## Calculated distance to the site's neighbours and density of states near the Fermi level of point defects in crystals that contain nitrogen

For 11 point defects in crystals that contain nitrogen, the distance to the site's neighbours and density of states near the Fermi level have been calculated with PBEsol, using VASP. The results are collected in the table below.

```
crystal,crystal structure,defect,mean distance to neighbours (Å),DOS within 0.4 eV of the Fermi level (states/eV per atom)
GaInAsN,P3m1,"P-doped, cell of 32 atoms",2.427,0.115
TaNbN2,P-6,16.7% C,2.143,0.131
ZrNbCN,P3m1,11.1% O,2.303,0.258
Ti4C3N,Pm-3m,"P-doped, cell of 32 atoms",2.291,0.268
ZrHfCN,R3m,25% Pb,2.463,0.283
HfTaN2,Amm2,16.7% Zr,2.250,0.316
Hf2Ti2CN3,R-3m,8.33% P,2.361,0.319
Zr3CN2,P-6m2,16.7% Mo,2.196,0.348
WN,WC type,"25% O, +0.8% biaxial strain in the (0001) plane",2.278,0.472
Hf4N3,I4/mmm,12.5% Bi,2.538,0.481
TiRuMo2N2,Imm2,10% W,2.094,0.562
```

A comparison of distance to the site's neighbours and density of states near the Fermi level across the table reveals no clear trend.